# Computed maximum shift of a host atom, outward shift of the neighbours, density of states near the Fermi level and defect formation energy for nickel vacancies

We calculated the maximum shift of a host atom, outward shift of the neighbours, density of states near the Fermi level and defect formation energy of 8 nickel vacancies using PBE as implemented in the unnamed code. The table below collects the values.

| crystal | crystal structure | defect | max. shift of a host atom (Å) | mean outward shift of neighbours (Å) | DOS within 0.4 eV of the Fermi level (states/eV per atom) | defect formation energy (eV) |
|---|---|---|---|---|---|---|
| Al4Ni3 | C2/m | Ni vacancy (8-fold site), cell of 34 atoms | 0.1 | -0.03 | 0.5 | 0.48 |
| Fe4Co3Ni | Im-3m | Ni vacancy, cell of 31 atoms | 0.1 | -0.12 | 0.8 | 1.06 |
| TiAlNi2 | Heusler | Ni vacancy, cell of 31 atoms | 0.1 | -0.05 | 0.8 | 1.32 |
| Al2NiRu | P4/mmm | Ni vacancy, cell of 31 atoms | 0.0 | 0.00 | 0.4 | 1.39 |
| FeNi4 | I4/m | Ni vacancy, cell of 29 atoms | 0.1 | -0.03 | 1.2 | 1.50 |
| Fe2Ni3 | R-3m | Ni vacancy (next to 12 Ni), cell of 34 atoms | 0.0 | -0.02 | 1.2 | 1.55 |
| Fe3Ni2 | C2/m | Ni vacancy, cell of 29 atoms | 0.0 | -0.02 | 1.0 | 1.83 |
| NiRu3 | P-6m2 | Ni vacancy, +1% biaxial strain in the (0001) plane, cell of 35 atoms | 0.0 | 0.00 | 1.1 | 2.03 |

Crystals with a larger maximum shift of a host atom mostly had a smaller outward shift of the neighbours. All defects were treated as neutral. Their energies assumed that atoms were exchanged with the pure elements.